### Formation energy, maximum atomic spin moment and mean nearest-neighbour distance for a set of crystals of four elements

The table below gives the calculated formation energy, maximum atomic spin moment and mean nearest-neighbour distance of 10 crystals of four elements, obtained with PBEsol in VASP 6.6.1. These calculations say nothing about whether every crystal here can be made, and some are known only on paper.

| crystal | formation energy (eV/atom) | max. spin moment of an atom (μB) | mean nearest-neighbour distance (Å) |
|---|---|---|---|
| Mn6GaInC2 (Fm-3m) | -0.106 | 1.397 | 2.064 |
| LaGdRu6Sn4 (P6/mmm) | -0.131 | 6.791 | 2.748 |
| Mn4FeCuS8 (F-43m) | -0.614 | 2.398 | 2.203 |
| NdAl3NiPd (P6_3/mmc) | -0.659 | 2.991 | 2.648 |
| LaMnRuSi2 (I-4m2) | -0.726 | 2.520 | 2.546 |
| Na2CoNiO4 (P-3m1) | -1.278 | 0.734 | 2.041 |
| Ba2VSiS6 (P-3m1) | -1.336 | 0.998 | 2.506 |
| CsLiMn3O6 (C2) | -1.696 | 3.415 | 1.976 |
| AlFeBi2O6 (R3) | -1.718 | 3.951 | 1.996 |
| TiMnCo2O6 (R3) | -1.807 | 2.482 | 1.888 |

On the whole, the formation energy is higher where the mean nearest-neighbour distance is larger. One exception is NdAl3NiPd, whose mean nearest-neighbour distance of 2.648 Å is larger than the 2.064 Å of Mn6GaInC2, whilst its formation energy, -0.659 eV/atom, is lower than -0.106 eV/atom. At the top end, Mn6GaInC2 reaches a formation energy of -0.106 eV/atom, and at the bottom end TiMnCo2O6 has -1.807 eV/atom. The mean formation energy is -1.625 eV/atom for the 4 crystals that contain oxygen and -0.595 eV/atom for the others.